Using GPAW with PBE+U, I calculated the density of states near the Fermi level and Fermi velocity of 6 crystals that contain oxygen, and these are the values. Before these calculations, the structures were relaxed with PBE.

| crystal | structure | DOS within 0.2 eV of the Fermi level (states/eV per atom) | mean Fermi velocity (×10⁵ m/s) |
|---|---|---|---|
| CaPdSO | Pmmm | 0.615 | 2.93 |
| CuO | P4_2/mmc | 0.505 | 3.40 |
| ZnCuO2 | P-6m2 | 0.472 | 2.97 |
| InCuO2 | P4mm | 0.331 | 5.23 |
| CuScO2 | P4/mmm | 0.294 | 5.00 |
| ZnSnO2 | P-6m2 | 0.193 | 5.14 |

Most crystals with a higher density of states near the Fermi level have a lower Fermi velocity. An exception to this tendency: CuO has a density of states near the Fermi level of 0.505 states/eV per atom, above the 0.472 states/eV per atom of ZnCuO2, but its Fermi velocity (3.40 ×10⁵ m/s) is higher than that of ZnCuO2 (2.97 ×10⁵ m/s). Of all entries, CaPdSO shows the highest density of states near the Fermi level, at 0.615 states/eV per atom, while the lowest density of states near the Fermi level belongs to ZnSnO2, at 0.193 states/eV per atom.